### Crystals that contain nitrogen: densities of states at the Fermi level

Calculations with PW91 in FLEUR gave the densities of states at the Fermi level shown here. The table contains 13 crystals that contain nitrogen. These calculations start from structures relaxed with PBE. The mean atomic mass is not a result of the calculations. It follows from the formula.

```json
[
  {"crystal": "HfVN2", "structure": "P-3m1", "DOS at the Fermi level (states/eV per atom)": 0.471, "mean atomic mass (u)": 64.4},
  {"crystal": "Hf5CN4", "structure": "I4/m", "DOS at the Fermi level (states/eV per atom)": 0.247, "mean atomic mass (u)": 96.0},
  {"crystal": "NbN", "structure": "WC type", "DOS at the Fermi level (states/eV per atom)": 0.111, "mean atomic mass (u)": 53.5},
  {"crystal": "HfTiN2", "structure": "P-3m1", "DOS at the Fermi level (states/eV per atom)": 0.418, "mean atomic mass (u)": 63.6},
  {"crystal": "HfMoN2", "structure": "P-3m1", "DOS at the Fermi level (states/eV per atom)": 0.243, "mean atomic mass (u)": 75.6},
  {"crystal": "VN", "structure": "WC type", "DOS at the Fermi level (states/eV per atom)": 0.140, "mean atomic mass (u)": 32.5},
  {"crystal": "HfMo3N4", "structure": "P4/mmm", "DOS at the Fermi level (states/eV per atom)": 0.670, "mean atomic mass (u)": 65.3},
  {"crystal": "TaN", "structure": "WC type", "DOS at the Fermi level (states/eV per atom)": 0.032, "mean atomic mass (u)": 97.5},
  {"crystal": "HfRuN2", "structure": "P-3m1", "DOS at the Fermi level (states/eV per atom)": 0.695, "mean atomic mass (u)": 76.9},
  {"crystal": "HfWN2", "structure": "P-3m1", "DOS at the Fermi level (states/eV per atom)": 0.184, "mean atomic mass (u)": 97.6},
  {"crystal": "WN", "structure": "WC type", "DOS at the Fermi level (states/eV per atom)": 0.526, "mean atomic mass (u)": 98.9},
  {"crystal": "Ti5CN4", "structure": "I4/m", "DOS at the Fermi level (states/eV per atom)": 0.381, "mean atomic mass (u)": 30.7},
  {"crystal": "Zr3HfN4", "structure": "P4/mmm", "DOS at the Fermi level (states/eV per atom)": 0.315, "mean atomic mass (u)": 63.5}
]
```

Among these crystals, the density of states at the Fermi level is highest for HfRuN2 (0.695 states/eV per atom). It is lowest for TaN (0.032 states/eV per atom). Knowing the mean atomic mass of a crystal here gives no clear hint about its density of states at the Fermi level.

In the series VN 0.140 states/eV per atom, NbN 0.111 states/eV per atom, TaN 0.032 states/eV per atom, only one element changes, moving down its group. The density of states at the Fermi level decreases every time. HfMoN2 and HfRuN2 have nearly the same mean atomic mass, at 75.6 u and 76.9 u. Their values of the density of states at the Fermi level differ clearly, at 0.243 states/eV per atom and 0.695 states/eV per atom.